### Results for point defects in crystals that contain oxygen: maximum atomic spin moment and maximum gap near the Fermi level

This table collects calculated maximum atomic spin moment and maximum gap near the Fermi level for 7 point defects in crystals that contain oxygen, obtained with PBEsol+U in SIESTA 5.4.2. Before these calculations, all structures had been relaxed with PBE.

| crystal | crystal structure | defect | max. spin moment of an atom (μB) | max. gap near the Fermi level (eV) |
|---|---|---|---|---|
| NiO | R-3m | Ni vacancy, cell of 27 atoms | 1.7 | 2.538 |
| Mg2Zn3O5 | R-3m | Cu-doped, cell of 40 atoms | 0.7 | 1.531 |
| MnNiO3 | R-3 | 12.5% Mg | 3.2 | 0.985 |
| HfZnFe2O6 | R3 | O vacancy (site 2 of 2), cell of 39 atoms | 4.1 | 0.984 |
| NbFeO4 | I-4m2 | Zn-doped, cell of 48 atoms | 4.1 | 0.845 |
| Ba2MnO3 | C2/c | Ba vacancy (site 1 of 2), cell of 23 atoms | 4.4 | 0.527 |
| GaFeSb2O6 | R3 | Sn-doped, cell of 30 atoms | 4.2 | 0.446 |

The largest maximum atomic spin moment in the table belongs to the Ba vacancy in Ba2MnO3 (4.4 μB), the smallest to Cu-doped Mg2Zn3O5 (0.7 μB). As a tendency, maximum atomic spin moment and maximum gap near the Fermi level move in opposite directions across these crystals. The Ni vacancy in NiO has a larger maximum atomic spin moment than Cu-doped Mg2Zn3O5 (1.7 μB against 0.7 μB), yet its maximum gap near the Fermi level is larger: 2.538 eV against 1.531 eV. For the 3 crystals that contain iron, the mean maximum atomic spin moment comes to 4.1 μB. The remaining crystals average 2.5 μB.